## Table of maximum shift of a host atom, defect formation energy and maximum gap near the Fermi level: point defects in crystals that contain oxygen

Logged here are 11 point defects in crystals that contain oxygen with their maximum shift of a host atom, defect formation energy and maximum gap near the Fermi level, computed at the WC level using SIESTA.

```
crystal    crystal structure                                                                defect  max. shift of a host atom (Å)  defect formation energy (eV)  max. gap near the Fermi level (eV)
Hf3GeO8                P-43m                                          Hf vacancy, cell of 23 atoms                          0.203                        17.283                                4.01
Zn2SiO4                I-42d                                          Zn vacancy, cell of 27 atoms                          0.148                         6.668                                3.01
LaNbO4                I4_1/a                                          La vacancy, cell of 23 atoms                          0.446                        14.807                                2.90
AlGa2InO6                 Cm                   O vacancy (next to 1 Ga and 2 In), cell of 29 atoms                          0.310                         1.914                                2.39
MgZn2O3                 C2/m                            Zn vacancy (site 2 of 2), cell of 23 atoms                          0.129                         4.924                                1.99
LiO                    P-62m                            Li vacancy (site 1 of 2), cell of 35 atoms                          0.172                         3.448                                1.89
SiSn3O8                 Cmmm                            O vacancy (next to 1 Si), cell of 23 atoms                          0.640                         3.675                                1.66
TiSiO4                  Pnc2                   O vacancy (next to 1 Si and 2 Ti), cell of 23 atoms                          0.113                         5.901                                1.39
Ti3PbO8                 Cmmm              O vacancy (next to 1 O, 1 Pb and 2 Ti), cell of 23 atoms                          0.845                         0.966                                1.30
GaCuO2              P6_3/mmc  Cu vacancy, −1% biaxial strain in the (0001) plane, cell of 31 atoms                          0.054                         1.308                                1.28
InGaZnO4                 R3m                                      H interstitial, cell of 29 atoms                          0.383                         0.753                                1.09
```

For maximum gap near the Fermi level, the extremes are the Hf vacancy in Hf3GeO8 at 4.01 eV and the H interstitial in InGaZnO4 at 1.09 eV, the former being the largest and the latter the smallest in the set. Where the maximum gap near the Fermi level is larger, the defect formation energy is mostly higher as well, though not in every case. Compare the O vacancy in AlGa2InO6 and the O vacancy in TiSiO4. Although the O vacancy in AlGa2InO6 has the larger maximum gap near the Fermi level (2.39 eV, with 1.39 eV for the O vacancy in TiSiO4), its defect formation energy is lower, at 1.914 eV against 5.901 eV.

Neutral defects throughout. The energies assume atoms are exchanged with the pure elements.